For 17 crystals of two elements we list here the densities of states near the Fermi level, which were obtained from calculations with PBE, carried out in CP2K. It should be said that the structures were not relaxed in these calculations but had been relaxed beforehand with PBEsol. Of the quantities in the table, only the mean atomic mass is not a calculated result, being given by the formula of each crystal.

| crystal | structure | mean atomic mass (u) | DOS within 0.2 eV of the Fermi level (states/eV per atom) |
|---|---|---|---|
| Ag2Au3 | P-3m1 | 161.3 | 0.283 |
| Au2Sb | P4/nmm | 171.9 | 0.443 |
| Nb4C3 | R3m | 58.2 | 0.444 |
| IrRu3 | Imm2 | 123.9 | 0.786 |
| CaPd | CsCl type | 73.2 | 0.402 |
| PtGe2 | Pnnm | 113.4 | 0.339 |
| Pt2Ge | P6_3/mmc | 154.3 | 0.535 |
| AgMo7 | Im-3m | 97.4 | 0.875 |
| LaB6 | Pm-3m | 29.1 | 0.119 |
| CaGe2 | P6_3mc | 61.8 | 0.117 |
| Zr5Nb | Pmm2 | 91.5 | 1.134 |
| ZnPt | P2_13 | 130.2 | 0.401 |
| Ru2Si | P6_3/mmc | 76.7 | 1.306 |
| VSi2 | P6_222 | 35.7 | 0.577 |
| WMo | Pmmm | 139.9 | 0.526 |
| Ta5Nb | P2/m | 166.3 | 1.302 |
| Mn3Ir | P6_3/mmc | 89.3 | 1.069 |

Of the crystals listed, Ru2Si has the highest density of states near the Fermi level, 1.306 states/eV per atom, and CaGe2 the lowest, at 0.117 states/eV per atom. The density of states near the Fermi level and the mean atomic mass of these crystals do not appear to be related in any clear way.